Values of defect formation energy, outward shift of the neighbours and density of states near the Fermi level for point defects in crystals that contain copper

This table covers 10 point defects in crystals that contain copper. For each crystal it gives defect formation energy, outward shift of the neighbours and density of states near the Fermi level, as calculated with r2SCAN in VASP 6.6.1.

```
crystal,crystal structure,defect,defect formation energy (eV),mean outward shift of neighbours (Å),DOS within 0.4 eV of the Fermi level (states/eV per atom)
CuAu7,Fm-3m,"Au vacancy (next to 12 Au), cell of 31 atoms",0.2,-0.1,0.3
Cu5Pt,Cmmm,"Pt vacancy, cell of 35 atoms",1.8,-0.1,0.3
Cu3SbS4,I-42m,"Cu-on-S antisite, cell of 32 atoms",2.0,0.2,0.3
Al2Cu,I4/mcm,"Al-on-Cu antisite, cell of 24 atoms",0.5,0.1,0.3
Al5Ni4Cu,P4/m,"Ni vacancy, cell of 29 atoms",1.1,-0.1,0.3
Al6Cu3Pt,P3m1,"Al-on-Cu antisite (site 2 of 3), cell of 30 atoms",1.5,0.0,0.2
AlGaCu,half-Heusler,"Ga vacancy, cell of 23 atoms",1.9,0.0,0.3
Al7Cu,C2/m,"Al vacancy (site 4 of 4), cell of 23 atoms",0.8,0.0,0.4
ScCu2IN2,P-6m2,"Cu vacancy, cell of 23 atoms",1.1,0.1,0.7
Mg3CuO4,Pm-3m,"Cu vacancy, cell of 31 atoms",0.7,0.2,0.2
```

The defect formation energy does not follow the outward shift of the neighbours in any clear way here. The defects are neutral. Their energies refer to atoms exchanged with the pure elements.